The mean nearest-neighbour distance, net spin moment per atom and band gap of 8 crystals that contain oxygen were computed at the PBEsol level with SIESTA. The table below collects the results.

```
crystal	mean nearest-neighbour distance (Å)	net moment per atom (μB)	band gap (eV)
MnZnO3 (I4/mcm)	1.901	0.000	0.22
LiNiO2 (Imma)	1.941	0.064	0.00
LaTiTaNbO8 (P2)	1.979	0.082	0.00
Hf2TiVO8 (P2)	1.935	0.083	0.00
Sr2VMnO6 (P4/mmm)	2.042	0.282	0.00
NbCrO4 (Imm2)	1.870	0.500	0.32
SrCaCr2O5 (Pmmm)	2.034	0.537	0.00
TaFeO4 (C2/m)	1.907	0.824	0.26
```

Band gap and mean nearest-neighbour distance tended to move in opposite directions: where the band gap was larger, the mean nearest-neighbour distance was mostly smaller. One exception was TaFeO4: its band gap was larger than that of MnZnO3 (0.26 eV against 0.22 eV), yet its mean nearest-neighbour distance was larger (1.907 Å against 1.901 Å).